## Calculated formation energy and band gap of crystals that contain sulfur

Here we compare 9 crystals that contain sulfur in terms of their formation energy and band gap. The values were computed with PBEsol, using VASP. The mean atomic mass is included for reference. It comes from the formula, not from the calculations.

```
crystal,structure,formation energy (eV/atom),mean atomic mass (u),band gap (eV)
Sc2GeSeS3,Imm2,-1.33,48,0.2
La2NiSiS6,P4/mmm,-1.20,56,0.0
LiNbS2,P-3m1,-1.13,41,0.0
NaSr2TaS6,Fm-3m,-1.09,57,0.0
Ga2HgS4,Ama2,-0.53,67,0.6
Cd3TeS2,I-4m2,-0.51,88,0.5
Zn2Cd3S5,I4/mmm,-0.50,63,0.0
Ta2NbPS10,Pmm2,-0.39,58,0.0
Cu4Hg2GePbSe2S6,Cm,-0.25,80,0.0
```

Of the crystals in the table, Cu4Hg2GePbSe2S6 has the highest formation energy, at -0.25 eV/atom, and Sc2GeSeS3 the lowest, at -1.33 eV/atom. Crystals with a higher mean atomic mass mostly show a higher formation energy too, even if a few do not follow this pattern. The tendency breaks down for Ga2HgS4 and Ta2NbPS10: Ga2HgS4 has the higher mean atomic mass of the two (67 u against 58 u), yet its formation energy (-0.53 eV/atom) is lower than that of Ta2NbPS10 (-0.39 eV/atom). NaSr2TaS6 and Ta2NbPS10 have almost equal mean atomic mass, 57 u and 58 u, yet their formation energy is quite different: -1.09 eV/atom for the first and -0.39 eV/atom for the second.